Point defects in crystals that contain arsenic: maximum gap near the Fermi level and distance to the site's neighbours

For 13 point defects in crystals that contain arsenic I calculated the maximum gap near the Fermi level and distance to the site's neighbours with r2SCAN, running the calculations in the unnamed code. The table lists the results.

```
crystal,crystal structure,defect,max. gap near the Fermi level (eV),mean distance to neighbours (Å)
Y4As3F3,P2/m,8.33% O,0.4,1.988
MgGeAs2,I-42d,"Ni-doped, cell of 32 atoms",0.7,2.285
Al3Ga2As5,R3m,"Si-doped, cell of 30 atoms",1.0,2.411
InAgAsCl,P3m1,25% Zn,0.7,2.415
InAs,zinc blende,3.7% Re,0.2,2.417
Ga4In2As3P3,P1,"Al-doped, cell of 36 atoms",1.2,2.436
OsAs2,Pnnm,"Ge-doped, cell of 24 atoms",0.7,2.511
Ga2AgAsSe2,I-4m2,"Ge-doped, cell of 30 atoms",0.4,2.522
GaIn3AsP3,Cm,"Cd-doped, cell of 32 atoms",0.8,2.553
In2AsP,P-4m2,"Si-doped, cell of 32 atoms",0.5,2.561
Ga3As2P,P3m1,"5.56% Bi, +0.5% biaxial strain in the (0001) plane",0.9,2.639
Al2InSbAs2,P3m1,25% Se,0.5,2.675
BaZnAsF,P4/nmm,12.5% Te,0.5,2.833
```

I find the largest distance to the site's neighbours for BaZnAsF with 12.5% Te (2.833 Å) and the smallest distance to the site's neighbours for Y4As3F3 with 8.33% O (1.988 Å). In this table I see no clear relation between the distance to the site's neighbours and the maximum gap near the Fermi level.